Collected here are the Young's modulus and volume per atom of 12 crystals of space group C222, as obtained from PET-OMAD-S calculations in UPET.

| crystal | Young's modulus (GPa) | volume per atom (Å³) |
|---|---|---|
| AlGa2In2Sb5 | 59.17 | 30.99 |
| Sc4Cu2AsPSe4 | 23.33 | 24.41 |
| Al6SbAsP4 | 95.54 | 22.12 |
| Sr3CaSi8 | 94.62 | 21.51 |
| Zn5TeSeS3 | 77.80 | 21.43 |
| Ga4Cu2AsPSe4 | 80.99 | 21.42 |
| Al6AsP5 | 106.08 | 20.84 |
| WMo2Sn6 | 177.55 | 19.09 |
| Zn3CdP8 | 83.16 | 18.90 |
| Ta3Si2Ge4 | 278.84 | 15.31 |
| ZrTa2MoSi8 | 275.65 | 14.48 |
| Ta2VSi6 | 308.96 | 13.75 |

Where the volume per atom is larger, the Young's modulus is mostly lower. An exception to the tendency is found in Al6SbAsP4 and Ga4Cu2AsPSe4, where the volume per atom is larger for Al6SbAsP4 (22.12 Å³ versus 21.42 Å³) while the Young's modulus of Al6SbAsP4 is higher (95.54 GPa versus 80.99 GPa). Taken on their own, the 3 crystals that contain tantalum give a mean Young's modulus of 287.82 GPa, against 88.69 GPa for the rest.

These calculations leave open whether each crystal can be made. Several may exist only on paper.